# Computed minimum direct gaps in a set of crystals that contain silicon

For 6 crystals that contain silicon, the minimum direct gaps were calculated with WC, using Quantum ESPRESSO. The results are given in the following table. The crystal structures had been relaxed beforehand with a different method, PBEsol. The column for mean atomic mass is obtained from the formula of each crystal and not from the calculations.

\begin{tabular}{lrrr}
\hline
crystal & structure & minimum direct gap (eV) & mean atomic mass (u) \\
\hline
HfSi2GeO8 & I-4m2 & 1.57 & 36.3 \\
La2Si3N4O3 & P-42\_1m & 3.34 & 38.8 \\
Mg2HfSiO6 & Cc & 4.80 & 35.1 \\
HfSi2O6 & C222 & 5.25 & 36.7 \\
SiO2 & C222\_1 & 5.70 & 20.0 \\
SiO2 & P3\_221 & 5.93 & 20.0 \\
\hline
\end{tabular}

The data indicate that a smaller minimum direct gap is usually found alongside a higher mean atomic mass. Compared with HfSi2GeO8, La2Si3N4O3 has a higher mean atomic mass, 38.8 u against 36.3 u. Its minimum direct gap, however, is larger: 3.34 eV against 1.57 eV. The largest minimum direct gap in the table is that of SiO2 (P3_221), at 5.93 eV, and the smallest is that of HfSi2GeO8, at 1.57 eV.